## Data brief: density of states near the Fermi level and work function of films with (100) faces

Below are density of states near the Fermi level and work function of 9 films with (100) faces. None of the values is measured. They were computed in VASP with PW91. The structures were relaxed beforehand with PBEsol.

| crystal | crystal structure | film | DOS within 0.2 eV of the Fermi level (states/eV per atom) | work function (eV) |
|---|---|---|---|---|
| HfWTe8(100) | P422 | 13.0 Å | 0.6 | 4.764 |
| HfPtGe2(100) | Pmn2_1 | 7.6 Å | 0.6 | 4.390 |
| W3Si5Ge(100) | Fmm2 | 9.1 Å | 0.5 | 4.401 |
| CoNiSiGe(100) | P2_1 | 13.5 Å | 0.5 | 4.621 |
| HfTiSi2(100) | Pmn2_1 | 9.2 Å | 0.5 | 3.750 |
| TiPdSi2(100) | Pmn2_1 | 7.8 Å | 0.5 | 4.451 |
| NiGe(100) | Pnma | 10.6 Å | 0.4 | 4.678 |
| PdSe2(100) | Pa-3 | 9.5 Å | 0.4 | 4.799 |
| CuAg2Sn(100) | P2_1/m | 14.6 Å | 0.3 | 4.339 |

- The work function and the density of states near the Fermi level show no clear relation in this table.
- The largest work function belongs to PdSe2(100), at 4.799 eV. The smallest belongs to HfTiSi2(100), at 3.750 eV.
- The 4 crystals that contain silicon have a mean work function of 4.306 eV. The others average 4.594 eV.